# Crystals that contain magnesium: volume per atom, formation energy and band gap

The following table gives the volume per atom, formation energy and band gap of 16 crystals that contain magnesium, as calculated with PBEsol in the unnamed code.

```
crystal,structure,volume per atom (Å³),formation energy (eV/atom),band gap (eV)
Mg2Co,P6_222,16.6,0.073,0.00
MgZnW2O6,R3,10.5,-1.900,0.00
MgAg2GeTe4,I-42m,31.1,-0.208,0.00
Ba4Mg2In2Si3Ge,Fmm2,29.8,-0.388,0.00
MgH2SeO5,C2/c,10.7,-1.392,3.68
Mg2Zn3O5,R3m,11.8,-1.931,1.22
Mg2GeSnSe6,R3,23.2,-0.581,0.00
Mg6SnO7,R-3m,10.2,-2.442,0.50
Mg3SnTe2S2,P4/mmm,23.7,-0.815,0.00
MgHfN2,P3m1,12.3,-1.435,2.32
CaMg14Nb,P-6m2,22.7,0.099,0.00
MgZnHgTe3,Imm2,31.8,-0.439,0.67
MgCd7O8,P3m1,15.6,-1.201,0.00
Mg3MnO4,C2/m,9.7,-2.365,1.46
Mg2CoIr5B2,P4/mbm,12.6,-0.351,0.00
Mg3As2,P-3m1,21.0,-0.607,0.90
```

On the whole, the volume per atom increased with the formation energy, so that crystals with a higher formation energy mostly had a larger volume per atom. An exception to this tendency was CaMg14Nb: its formation energy was higher than that of MgZnHgTe3 (0.099 eV/atom against −0.439 eV/atom), yet its volume per atom was smaller (22.7 Å³ against 31.8 Å³). A further exception was Mg2CoIr5B2, which had a higher formation energy than Mg3SnTe2S2 (−0.351 eV/atom against −0.815 eV/atom), yet its volume per atom of 12.6 Å³ was smaller than that of Mg3SnTe2S2, at 23.7 Å³. The volume per atom ranged from 9.7 Å³ for Mg3MnO4 to 31.8 Å³ for MgZnHgTe3.